The table below lists minimum direct gap and formation energy for 11 crystals that contain zinc. All values were calculated with vdW-DF2 in SIESTA 5.4.2.

| crystal | structure | minimum direct gap (eV) | formation energy (eV/atom) |
|---|---|---|---|
| RbKZn2F6 | Fm-3m | 3.99 | -2.92 |
| Li2ZnCdF6 | R3 | 3.96 | -3.02 |
| Ta2Zn2O7 | C2/m | 3.46 | -2.73 |
| ZnSnO2 | P4mm | 2.01 | -1.47 |
| Mg3Zn5O8 | C2 | 1.77 | -2.23 |
| Mg3Zn5O8 | Cm | 1.77 | -2.23 |
| Mg3Zn5O8 | Amm2 | 1.76 | -2.23 |
| Mg3Zn5O8 | Pm | 1.64 | -2.23 |
| Mg2Zn3O5 | R3m | 1.49 | -2.41 |
| MgZn3Se2S2 | P3m1 | 1.24 | -1.13 |
| ZnO | zinc blende | 0.86 | -1.74 |

Minimum direct gap and formation energy mostly move in opposite directions. Where the minimum direct gap is larger, the formation energy is usually lower. ZnSnO2 and Mg2Zn3O5 go against this. ZnSnO2 has the larger minimum direct gap, 2.01 eV against 1.49 eV. Yet its formation energy is higher, -1.47 eV/atom against -2.41 eV/atom. For the 6 crystals that contain magnesium, I get a mean minimum direct gap of 1.61 eV. The remaining ones give 2.86 eV.